Calculations with PET-OMat-S in UPET 0.3.1 gave the Debye temperature, elastic constant C11 and Poisson's ratio of 8 crystals that contain palladium, which are listed in the table.

```
crystal     structure  elastic Debye temperature (K)  C11 (GPa)  Poisson's ratio
Al2Ni5Pd       I4/mmm                            447     310.99           0.3178
Fe5Co3Pd2      P4/mmm                            404     233.80           0.3158
Fe3Co2Pd       P4/mmm                            403     231.91           0.3252
CoPd2Si6        P-3m1                            365     197.44           0.3681
MnFe2PdPt2     P4/mmm                            320     271.43           0.3125
In2Pd9Sn        P-3m1                            253     211.92           0.3691
TiPdTe4         P-3m1                            147      64.19           0.3375
Al2PdGe2        P-3m1                            137     104.16           0.4605
```

Of all entries, Al2Ni5Pd had the highest Debye temperature, at 447 K, and Al2PdGe2 the lowest, at 137 K. In most pairs of crystals, the one with the higher elastic constant C11 also had the higher Debye temperature.

Not every pair followed it. MnFe2PdPt2 had a higher elastic constant C11 than Fe3Co2Pd (271.43 GPa against 231.91 GPa), but a Debye temperature of 320 K, which was lower than the 403 K of Fe3Co2Pd. The 3 crystals that contain cobalt had a mean Debye temperature of 391 K, the others one of 261 K.